**Calculated density of states near the Fermi level and defect formation energy of tungsten vacancies**

This section collects density of states near the Fermi level and defect formation energy for 12 tungsten vacancies. All values are my own r2SCAN results from VASP.

```
crystal,crystal structure,defect,DOS within 0.4 eV of the Fermi level (states/eV per atom),defect formation energy (eV)
TaCoW2,F-43m,"W vacancy (next to 4 Co and 4 W), cell of 31 atoms",0.55,3.5
TiWN2,P3m1,"W vacancy (site 2 of 2), cell of 31 atoms",0.52,1.1
Ta3W4,R3,"W vacancy (site 2 of 2), cell of 34 atoms",0.65,4.1
WMo,Imma,"W vacancy, cell of 35 atoms",0.50,3.2
Pt2W,Immm,"W vacancy, cell of 26 atoms",0.55,1.3
WMo3N4,P-3m1,"W vacancy, cell of 31 atoms",0.37,-0.9
TaW2Si6,C2/m,"W vacancy, cell of 26 atoms",0.24,3.8
TaWN2,Pmm2,"W vacancy, cell of 31 atoms",0.21,-2.5
W3Mo2N5,Cm,"W vacancy (site 3 of 3), cell of 29 atoms",0.43,-2.4
Ti5Ru4W,P4/mmm,"W vacancy, cell of 39 atoms",0.45,1.9
WSnO4,I4_1md,"W vacancy, cell of 23 atoms",0.20,0.8
ZrW2,cubic Laves,"W vacancy, cell of 23 atoms",0.70,4.5
```

I see a general tendency for defect formation energy and density of states near the Fermi level to increase together. The W vacancy in TaW2Si6 and the W vacancy in TiWN2 go against this: the W vacancy in TaW2Si6 has the higher defect formation energy of the two (3.8 eV against 1.1 eV), yet its density of states near the Fermi level is lower (0.24 states/eV per atom against 0.52 states/eV per atom). Of all entries, the W vacancy in ZrW2 shows the highest density of states near the Fermi level (0.70 states/eV per atom) and the W vacancy in WSnO4 the lowest (0.20 states/eV per atom).

I treat the defects as neutral and give their energies for atoms exchanged with the pure elements.